# Table of volumes per atom for crystals of two elements

The table lists the volumes per atom of 12 crystals of two elements, calculated with PBE in the unnamed plane-wave code. The mean atomic mass column follows directly from each formula.

| crystal | structure | volume per atom (Å³) | mean atomic mass (u) |
|---|---|---|---|
| PdRu4 | P4/mmm | 20.7 | 102 |
| Ga3As | P-6m2 | 29.9 | 71 |
| Al2P | Pmmm | 20.5 | 28 |
| Sr4La | Im-3m | 60.3 | 98 |
| GeSe5 | R3m | 26.1 | 78 |
| PbSb3 | Im-3m | 31.2 | 143 |
| Mg13Cu3 | Cm | 20.0 | 32 |
| TiAl | Pmma | 16.3 | 37 |
| HgSi4 | Cmmm | 19.2 | 63 |
| Co2Si | P6_422 | 10.9 | 49 |
| Ga2F | P6_3mc | 16.8 | 53 |
| Sr4O3 | P-43m | 26.7 | 57 |

On the whole, sorting by mean atomic mass also sorts by volume per atom, with some departures. PdRu4 goes against this: its mean atomic mass is higher than that of Ga3As (102 u against 71 u), yet its volume per atom is smaller (20.7 Å³ against 29.9 Å³). Volume per atom ranges from 10.9 Å³ for Co2Si to 60.3 Å³ for Sr4La.